The table below lists the effective hole mass, maximum zone-centre phonon frequency without LO shift and elastic constant C13 of 8 crystals of space group I4/mmm, calculated with PBE in the unnamed plane-wave code. No calculation is involved in the mean atomic mass, which is fixed by the chemical formula.

```
crystal,hole mass (mₑ),mean atomic mass (u),"max. phonon at Γ, no LO shift (cm⁻¹)",C13 (GPa)
Cs2RbF3,2.11,68,187,12.26
K3Na2Br5,1.50,56,155,6.23
Na4LiH5,0.81,10,1099,13.35
Sc3In2N5,0.54,43,608,119.59
TaNbAl2Pb4O12,0.49,67,882,111.89
Sc3Al2N5,0.33,26,774,129.11
Sc3Ga2N5,0.29,34,674,141.39
Y2ScInN4,0.26,49,501,98.49
```

As a rule, though not without exceptions, a larger effective hole mass is accompanied by a lower elastic constant C13. Against this tendency, Sc3In2N5 has a larger effective hole mass than Y2ScInN4 (0.54 mₑ and 0.26 mₑ) but a higher elastic constant C13 (119.59 GPa and 98.49 GPa). A comparison of group means shows that the 4 crystals that contain scandium average 122.14 GPa in elastic constant C13, and the others 35.93 GPa.